Results for films with (11-20) faces: electron affinity and band gap

Calculations with PBEsol, carried out in VASP, provide the electron affinity and band gap of the 8 films with (11-20) faces listed below. The calculations were performed on structures that had been relaxed beforehand with PBE.

```
crystal           crystal structure                   film  electron affinity (eV)  band gap (eV)
AlGa2As3(11-20)                P3m1                  6.1 Å                   4.869          0.303
Li2NbBiO6(11-20)                R-3                  5.3 Å                   5.755          1.000
LiGaSe2(11-20)                  R3m                 12.2 Å                   4.708          0.862
Ge5Sn(11-20)                   P3m1        8.4 Å, H-capped                   3.821          0.652
KYS2(11-20)                    R-3m                  4.1 Å                   2.365          2.999
CdHgSeS(11-20)                    –  9 Å, S at the surface                   4.670          1.097
SnC(11-20)                 wurtzite        7.2 Å, H-capped                   2.340          2.433
MgZnSe2(11-20)                 P3m1                  8.3 Å                   3.772          2.293
```

- The data indicate that electron affinity and band gap tend to move in opposite directions. A larger electron affinity is mostly accompanied by a smaller band gap.
- This does not hold for Li2NbBiO6(11-20) and Ge5Sn(11-20). The electron affinity is 5.755 eV for Li2NbBiO6(11-20) and 3.821 eV for Ge5Sn(11-20), whereas the band gap is 1.000 eV for Li2NbBiO6(11-20) and 0.652 eV for Ge5Sn(11-20), so that the band gap of Li2NbBiO6(11-20) is larger.
- The largest band gap in the table belongs to KYS2(11-20) (2.999 eV). The smallest belongs to AlGa2As3(11-20) (0.303 eV).